Comparing minimum direct gaps across crystals that contain selenium

For 9 crystals that contain selenium, we worked out the minimum direct gaps. The method was LDA (VWN), and the program was FLEUR MaX-R8.1. The table shows the values. The structures used here come from an earlier relaxation with r2SCAN. Unlike the other columns, the mean atomic mass is not calculated. It is taken from the formula.

```
crystal      structure  minimum direct gap (eV)  mean atomic mass (u)
ZnSe          wurtzite                    1.070                    72
Pb5Se4S           Immm                    0.273                   138
Mg2ZnCdSeS3         Cm                    1.831                    50
Pb2SeS          P4/nmm                    0.260                   131
La2BeSb2Se       P-6m2                    0.608                   102
BaSe3          P-42_1m                    0.984                    94
Ga2CdSe4           I-4                    1.234                    81
Al2TeSe4          I4/m                    1.752                    71
MgCd2Se3          P3m1                    0.711                    81
```

In most cases, a higher mean atomic mass goes with a smaller minimum direct gap. There may be exceptions. Pb5Se4S does not fit the trend when compared with Pb2SeS. It has the higher mean atomic mass of the two (138 u and 131 u). However, its minimum direct gap is larger (0.273 eV and 0.260 eV).